**Calculated formation energy, Fermi velocity and minimum optical phonon frequency of crystals that contain gold**

The table lists the calculated formation energy, Fermi velocity and minimum optical phonon frequency of 6 crystals that contain gold. All values were obtained with PBEsol in GPAW.

| crystal | formation energy (eV/atom) | mean Fermi velocity (×10⁵ m/s) | min. optical phonon at Γ (cm⁻¹) |
|---|---|---|---|
| Ag2AuSn (Heusler) | -0.0141 | 11.00 | 84.2 |
| Li2AuSn (F-43m) | -0.5653 | 10.61 | 116.3 |
| Li2AuGe (F-43m) | -0.5117 | 9.75 | 128.3 |
| Al2CuAu (P3m1) | -0.0926 | 8.63 | 72.5 |
| MgAuSb (half-Heusler) | -0.4586 | 7.05 | 125.0 |
| Hf2Au (I4/mmm) | -0.4634 | 4.93 | 86.6 |

In general, a higher formation energy is accompanied by a lower minimum optical phonon frequency. Counter to this tendency, the minimum optical phonon frequency of Ag2AuSn (84.2 cm⁻¹) is higher than that of Al2CuAu (72.5 cm⁻¹), even though the formation energy of Ag2AuSn is higher (-0.0141 eV/atom vs -0.0926 eV/atom). Comparable values of the formation energy are obtained for MgAuSb and Hf2Au (-0.4586 eV/atom and -0.4634 eV/atom). Their minimum optical phonon frequencies, however, are clearly different: 125.0 cm⁻¹ for MgAuSb and 86.6 cm⁻¹ for Hf2Au. With -0.0141 eV/atom, Ag2AuSn has the highest formation energy of all crystals in the table, whereas the formation energy of Li2AuSn is lowest, at -0.5653 eV/atom.